This page collects the formation energy and density of 14 crystals of two elements, as calculated with MACE-MPA-0 in MACE. Unlike the other columns, the mean atomic mass comes straight from the formula rather than from the calculations.

```
crystal	formation energy (eV/atom)	density (g/cm³)	mean atomic mass (u)
Cu2Rh (I4/mmm)	0.06	9.889	76.7
Li3Bi (Fm-3m)	-0.54	5.023	57.4
FeNi (C2/c)	-0.01	8.311	57.3
Fe3Pd (Cmmm)	0.08	8.703	68.5
Zr3Si (P4_2/n)	-0.56	6.120	75.4
Li3Ta (Cu3Au type)	0.80	4.981	50.4
FeCo3 (C2/c)	0.03	8.591	58.2
Co3Ir (P-6m2)	0.05	12.655	92.3
LaSc3 (Cu3Au type)	0.08	4.105	68.4
Ta3S2 (Aem2)	-0.75	10.968	121.4
Zr2Pd (I4/mmm)	-0.50	7.995	96.3
SiO2 (I-4m2)	-2.95	1.551	20.0
MnB (Pnma)	-0.55	6.848	32.9
Na2Te (P6_3/mmc)	-0.88	3.420	57.9
```

The density ranges from 1.551 g/cm³ for SiO2 up to 12.655 g/cm³ for Co3Ir. There is a general tendency here: where the mean atomic mass is higher, the density is usually higher as well. Comparing LaSc3 and FeNi shows an exception. The mean atomic mass is higher for LaSc3 (68.4 u) than for FeNi (57.3 u). The density, however, is lower for LaSc3 (4.105 g/cm³) than for FeNi (8.311 g/cm³). Although the atoms of LaSc3 are heavier, it is the less dense of the two because they take up more room (27.69 Å³ per atom against 11.44 Å³ for FeNi). Na2Te and MnB go against the tendency as well. With 57.9 u, Na2Te has the higher mean atomic mass (the figure for MnB is 32.9 u), but at 3.420 g/cm³ its density is lower than that of MnB, 6.848 g/cm³. Density is mean atomic mass over volume per atom, so the larger volume per atom of Na2Te (28.09 Å³, compared with 7.97 Å³ for MnB) outweighs its heavier atoms and makes it the less dense crystal. FeCo3 and Na2Te have almost the same mean atomic mass (58.2 u and 57.9 u), but their density differs clearly: 8.591 g/cm³ against 3.420 g/cm³.